## Computed elastic constant C13, mean nearest-neighbour distance and bulk modulus for crystals that contain silicon

What follows are the calculated elastic constant C13, mean nearest-neighbour distance and bulk modulus of 15 crystals that contain silicon. The method was LDA, and the program was SIESTA.

\begin{tabular}{lrrrr}
\hline
crystal & structure & C13 (GPa) & mean nearest-neighbour distance (Å) & bulk modulus (GPa) \\
\hline
SiPbBiSb & R3m & 27 & 2.72 & 45.1 \\
CaSiGe & R3m & 28 & 2.65 & 64.5 \\
SiSn & P3m1 & 30 & 2.55 & 64.2 \\
Si2GeSn & P-4m2 & 48 & 2.46 & 72.0 \\
SiGe & P-3m1 & 31 & 2.39 & 82.2 \\
Si7Pb & I-42m & 56 & 2.38 & 81.2 \\
Si7Sn & I-42m & 58 & 2.38 & 84.7 \\
SiSeS & P3m1 & 11 & 2.37 & 46.2 \\
TaSiC2 & R3m & 117 & 1.95 & 219.3 \\
SiSnC2 & P-6m2 & 12 & 1.95 & 85.4 \\
MgSiN2 & I-42d & 157 & 1.83 & 178.8 \\
ZnSiN2 & R3m & 106 & 1.77 & 199.8 \\
SiGeSn2O8 & I-4m2 & 142 & 1.76 & 202.2 \\
SiC & R-3m & 51 & 1.75 & 204.9 \\
Si3N4 & P6\_3/m & 111 & 1.73 & 246.2 \\
\hline
\end{tabular}

Of all the crystals here, MgSiN2 has the highest elastic constant C13, at 157 GPa. SiSeS has the lowest, at 11 GPa. As a rule, the bulk modulus is higher where the elastic constant C13 is higher. Si2GeSn and SiSnC2 break the pattern. The elastic constant C13 of Si2GeSn, 48 GPa, is higher than the 12 GPa of SiSnC2. Even so, its bulk modulus is lower: 72.0 GPa against 85.4 GPa. The 3 crystals that contain nitrogen have a mean elastic constant C13 of 125 GPa. The others average 51 GPa.